The following table contains calculated density, density of states near the Fermi level and formation energy for 12 crystals that contain magnesium. The calculations were done with PBE in VASP. The mean atomic mass follows from the formula alone and is not a result of the calculations.

| crystal | density (g/cm³) | DOS within 0.2 eV of the Fermi level (states/eV per atom) | formation energy (eV/atom) | mean atomic mass (u) |
|---|---|---|---|---|
| MgTl2As2 (R-3m) | 6.95 | 0.343 | -0.084 | 117 |
| Y4MgScIr2 (R-3m) | 7.37 | 0.810 | -0.358 | 101 |
| MgIn3 (I4/mmm) | 6.02 | 0.438 | -0.042 | 92 |
| Mg2Cu3Au (R-3m) | 7.68 | 0.425 | -0.244 | 73 |
| MgGeSbP (R3m) | 3.77 | 0.585 | 0.066 | 62 |
| MgZn2 (C2/c) | 5.05 | 0.254 | -0.047 | 52 |
| Mg3Cu3P4 (P-43m) | 3.55 | 0.539 | -0.207 | 39 |
| Mg2Co (CdI2 type) | 3.47 | 0.570 | 0.233 | 36 |
| MgCu2O3 (Imm2) | 4.65 | 0.794 | -1.128 | 33 |
| Mg2NbGeO6 (R3) | 4.62 | 0.461 | -2.325 | 31 |
| Ca2LiMg (Heusler) | 1.47 | 1.101 | -0.032 | 28 |
| LiMg2 (R32) | 1.42 | 0.448 | -0.030 | 19 |

The lowest density in this set is that of LiMg2 (1.42 g/cm³), and the highest is that of Mg2Cu3Au (7.68 g/cm³). Crystals with a higher density tend to have a higher mean atomic mass as well, although the trend is not without exceptions. The tendency does not hold for Mg2Cu3Au and MgTl2As2. The density of Mg2Cu3Au is higher (7.68 g/cm³, against 6.95 g/cm³ for MgTl2As2). Its mean atomic mass is lower (73 u, against 117 u). Although the atoms of MgTl2As2 are heavier on average, it is the less dense of the two because they take up more room: 27.8 Å³ per atom against 15.7 Å³ for Mg2Cu3Au. A similar departure occurs for MgCu2O3 relative to MgGeSbP: the density is higher for MgCu2O3 (4.65 g/cm³ versus 3.77 g/cm³), but the mean atomic mass is lower for MgCu2O3 (33 u versus 62 u). Even with heavier atoms, MgGeSbP is less dense than MgCu2O3. The reason is the volume per atom, which is 27.5 Å³ for MgGeSbP and 11.9 Å³ for MgCu2O3. As is usual for PBE, the volumes are likely slightly too large and the densities correspondingly slightly too low.